For 13 crystals of three elements, density and maximum zone-centre phonon frequency without LO shift were computed at the PET-MAD-S 1.6 level using UPET and are summarized in the table.

| crystal | density (g/cm³) | max. phonon at Γ, no LO shift (cm⁻¹) |
|---|---|---|
| MoTeSe6 (P4/mmm) | 4.22 | 225.04 |
| TiNbN2 (R3m) | 5.58 | 582.18 |
| Ti3CN2 (P-3m1) | 5.19 | 609.07 |
| Ta5NbN6 (P-62m) | 13.09 | 737.27 |
| Ga5In3P8 (P3m1) | 4.39 | 381.02 |
| ZrVSi2 (Pmc2_1) | 5.35 | 467.61 |
| LaAlPb (I4_1md) | 7.41 | 302.73 |
| MgNbMo2 (P2/m) | 7.66 | 341.54 |
| Pb4CI4 (I4/mmm) | 7.78 | 312.15 |
| TiCu4Ru (F-43m) | 8.97 | 390.29 |
| SnPb2Se3 (Immm) | 7.37 | 125.97 |
| In3BN4 (Pm) | 6.61 | 1046.56 |
| Ga3In2P5 (Cm) | 4.42 | 366.13 |

The density ranges from 4.22 g/cm³ for MoTeSe6 to 13.09 g/cm³ for Ta5NbN6. Density and maximum zone-centre phonon frequency without LO shift show no systematic correlation here. Mean density: 8.78 g/cm³ for the 3 crystals that contain niobium, 6.17 g/cm³ for the rest.